### Table of transverse speeds of sound, crystals of space group C2/m that contain palladium

The table gives transverse speeds of sound of 18 crystals of space group C2/m that contain palladium. These are calculated values, obtained with EAM in LAMMPS. Mean atomic mass comes from the chemical formula, not from the calculations.

```
crystal,mean atomic mass (u),transverse speed of sound (km/s)
Fe4NiPd2Pt,86,2.13
AgAu3Pd2,152,1.52
FeCo2Pd2,77,2.24
Co5Pd2,73,2.36
FeNi4Pd2,72,2.17
Ni3Pd,71,2.48
Ni12Pd2Pt,74,2.51
Co3Pd,71,2.43
Pd3Pt2,142,2.00
FePd,81,2.28
Co2PdPt,105,2.23
Ni12PdPt2,80,2.42
FePd3,94,2.24
AgAuPd2,129,1.69
CoPd5,99,2.25
Ni4Pd,68,2.54
AgAu3Pd4,141,1.59
Co3Pd2,78,2.37
```

Sorting by transverse speed of sound roughly reverses the order by mean atomic mass. A higher transverse speed of sound mostly means a lower mean atomic mass. FePd and FeNi4Pd2 do not fit. With 2.28 km/s against 2.17 km/s, FePd has the higher transverse speed of sound. Its mean atomic mass, 81 u, is nonetheless higher than that of FeNi4Pd2, 72 u. Grouped by whether they contain gold: mean transverse speed of sound is 1.60 km/s for the 3 that do and 2.31 km/s for those that do not.